Below are 11 crystals of space group P3m1 that contain selenium with their density, lattice parameter a and formation energy. The values come from PET-OMAD-S+D3(BJ) calculations run in UPET. Unlike the other columns, the mean atomic mass needs no calculation. The formula fixes it.

| crystal | density (g/cm³) | a (Å) | mean atomic mass (u) | formation energy (eV/atom) |
|---|---|---|---|---|
| W2Mo2TeSe6S | 8.7 | 3.2421 | 99 | -0.613 |
| Na2Al2Se3S | 3.3 | 3.9035 | 46 | -0.831 |
| NaAsTeSe | 4.0 | 4.5385 | 76 | -0.097 |
| WSeS | 9.2 | 3.1757 | 98 | -0.795 |
| WMoSe2S2 | 7.9 | 3.1712 | 84 | -0.838 |
| Al3GaTe2SeS | 4.3 | 3.8165 | 65 | -0.442 |
| MgZn2SeS2 | 4.0 | 3.8753 | 50 | -0.973 |
| Hg3Te2Se | 8.2 | 4.4569 | 156 | -0.059 |
| ZnHgSe2 | 7.1 | 4.0885 | 106 | -0.337 |
| NaBiTeSe | 5.5 | 4.9928 | 110 | -0.336 |
| Al2Ga2Te2SeS | 4.6 | 3.8247 | 70 | -0.378 |

The lattice parameter a is largest for NaBiTeSe, at 4.9928 Å, and smallest for WMoSe2S2, at 3.1712 Å. In most pairs of crystals, the one with the higher formation energy also has the larger lattice parameter a. Compare W2Mo2TeSe6S with MgZn2SeS2. With -0.613 eV/atom against -0.973 eV/atom, W2Mo2TeSe6S has the higher formation energy. Its lattice parameter a, however, is smaller, at 3.2421 Å against 3.8753 Å. ZnHgSe2 and NaBiTeSe have nearly the same formation energy, -0.337 eV/atom and -0.336 eV/atom, but clearly different lattice parameters a: 4.0885 Å and 4.9928 Å. Of the crystals listed, 3 contain tungsten. Their mean lattice parameter a is 3.1963 Å, while the remaining crystals average 4.1871 Å.